Crystals of space group P4/mmm and their Debye temperature, elastic constant C33, shear modulus and Poisson's ratio

We calculated the Debye temperature, elastic constant C33, shear modulus and Poisson's ratio of 12 crystals of space group P4/mmm with PBEsol, using the unnamed code, and the results are listed below.

<table>
<tr><th>crystal</th><th>elastic Debye temperature (K)</th><th>C33 (GPa)</th><th>shear modulus (GPa)</th><th>Poisson's ratio</th></tr>
<tr><td>TaVC2</td><td>707.72</td><td>742.45</td><td>228</td><td>0.22</td></tr>
<tr><td>Nb5Mo3</td><td>371.03</td><td>367.91</td><td>75</td><td>0.35</td></tr>
<tr><td>LaYGa2O6</td><td>585.12</td><td>350.37</td><td>107</td><td>0.27</td></tr>
<tr><td>Al3AuRu2</td><td>444.25</td><td>330.63</td><td>99</td><td>0.28</td></tr>
<tr><td>Al4GaCo5</td><td>599.11</td><td>303.66</td><td>115</td><td>0.25</td></tr>
<tr><td>Nb3AlCu2</td><td>397.66</td><td>254.74</td><td>69</td><td>0.32</td></tr>
<tr><td>Ta2Al5Ag</td><td>405.55</td><td>219.89</td><td>74</td><td>0.27</td></tr>
<tr><td>AlCu2Mo</td><td>455.90</td><td>205.11</td><td>83</td><td>0.30</td></tr>
<tr><td>HfZn2Al</td><td>386.10</td><td>191.57</td><td>76</td><td>0.23</td></tr>
<tr><td>ZnNiAg2</td><td>320.76</td><td>175.83</td><td>54</td><td>0.33</td></tr>
<tr><td>Al3NiAg2</td><td>334.98</td><td>134.39</td><td>40</td><td>0.35</td></tr>
<tr><td>Sc2GaCu</td><td>376.74</td><td>125.90</td><td>46</td><td>0.29</td></tr>
</table>

The 3 crystals that contain silver have a mean Poisson's ratio of 0.32. For the others the mean is 0.28. If you compare pairs of crystals, the one with the higher Debye temperature mostly has the lower Poisson's ratio. Compare AlCu2Mo with HfZn2Al: AlCu2Mo has a higher Debye temperature (455.90 K versus 386.10 K), and still its Poisson's ratio of 0.30 is higher than the 0.23 of HfZn2Al. A further counterexample: Nb3AlCu2 has a higher Debye temperature than Sc2GaCu (397.66 K and 376.74 K), yet the Poisson's ratio of Nb3AlCu2 is higher, at 0.32 against 0.29 for Sc2GaCu.